We calculate the density and volume per atom of 9 crystals that contain vanadium with PET-OMat-S, running UPET, and collect the results in this table. The calculations do not produce the mean atomic mass. We compute it from the formula.

<table>
<tr><th>crystal</th><th>structure</th><th>density (g/cm³)</th><th>volume per atom (Å³)</th><th>mean atomic mass (u)</th></tr>
<tr><td>SrV2C2</td><td>P4mm</td><td>4.14</td><td>17.13</td><td>42.71</td></tr>
<tr><td>TiV3O8</td><td>P2/m</td><td>4.37</td><td>10.40</td><td>27.39</td></tr>
<tr><td>Ti4VN5</td><td>R-3m</td><td>5.50</td><td>9.44</td><td>31.24</td></tr>
<tr><td>V6PN2</td><td>P-31c</td><td>5.68</td><td>11.84</td><td>40.52</td></tr>
<tr><td>Sc2NbVAl4Sb4</td><td>C222</td><td>5.81</td><td>19.74</td><td>69.06</td></tr>
<tr><td>TiTa2VO8</td><td>Imm2</td><td>7.00</td><td>11.63</td><td>49.06</td></tr>
<tr><td>Y3V3Tl2C2</td><td>P-4m2</td><td>7.48</td><td>18.92</td><td>85.23</td></tr>
<tr><td>V2CrWN2</td><td>P4mm</td><td>9.62</td><td>10.53</td><td>60.96</td></tr>
<tr><td>VIrSi</td><td>P-62m</td><td>10.72</td><td>14.00</td><td>90.42</td></tr>
</table>

As a rule, though not without exceptions, the mean atomic mass is higher where the volume per atom is larger. SrV2C2 breaks the pattern relative to V2CrWN2. Its volume per atom is larger (17.13 Å³ against 10.53 Å³), while its mean atomic mass is lower (42.71 u against 60.96 u). A further exception involves Sc2NbVAl4Sb4 and VIrSi. Sc2NbVAl4Sb4 has the larger volume per atom (19.74 Å³ against 14.00 Å³), but its mean atomic mass is lower (69.06 u against 90.42 u). The volume per atom ranges from 9.44 Å³ for Ti4VN5 to 19.74 Å³ for Sc2NbVAl4Sb4. Calculations of this kind cannot tell whether every crystal here can be made. Some of them exist only on paper.